**Films with (010) faces that contain tellurium: computed band gap and surface energy**

The table below lists band gap and surface energy for 6 films with (010) faces that contain tellurium, all calculated with LDA in CP2K.

| crystal | crystal structure | film | band gap (eV) | surface energy (J/m²) |
|---|---|---|---|---|
| ZrTe(010) | Pnma | 5.6 Å | 0.000 | 1.200 |
| Sn3Te2Se(010) | C2/m | 19.7 Å | 0.000 | 0.423 |
| Sc2GeTe3Se(010) | Imm2 | 8.7 Å | 0.212 | 0.464 |
| Ge3TeSeS(010) | Cm | 5.9 Å | 0.671 | 0.520 |
| Ge2TeS(010) | Cm | 11.9 Å | 0.734 | 0.431 |
| BiSbTe2S(010) | Pm | 14.7 Å | 0.382 | 0.455 |

Knowing the band gap of a crystal here tells you little about its surface energy. ZrTe(010) comes out on top for surface energy with 1.200 J/m², while Sn3Te2Se(010) sits at the bottom with 0.423 J/m².